### The band gap and Debye temperature of crystals that contain tellurium

Here are 9 crystals that contain tellurium, each with its band gap and Debye temperature. None of these numbers is measured. They come from PBEsol calculations that I ran in the unnamed code.

```
crystal             band gap (eV)  elastic Debye temperature (K)
Ca3SiTe (P-6m2)              0.00                          245.3
Zn3In3AsP2Te3 (Cm)           0.41                          243.7
Th4As3PTe4 (I-42m)           0.00                          237.5
La2TeS2 (P-3m1)              1.76                          232.5
Zn2Cd2TeS3 (P3m1)            0.00                          229.9
Ga3InTe2S4 (Cm)              1.86                          213.1
SnPb3Te2Se2 (R3m)            0.19                          203.7
SnPbTe2 (Pmm2)               0.00                          199.9
MnTe (Cmc2_1)                1.16                          143.0
```

Here the band gap and the Debye temperature appear to go their own ways. The highest Debye temperature in the table belongs to Ca3SiTe, at 245.3 K, and the lowest to MnTe, at 143.0 K. Band gaps calculated with PBEsol are usually smaller than measured ones.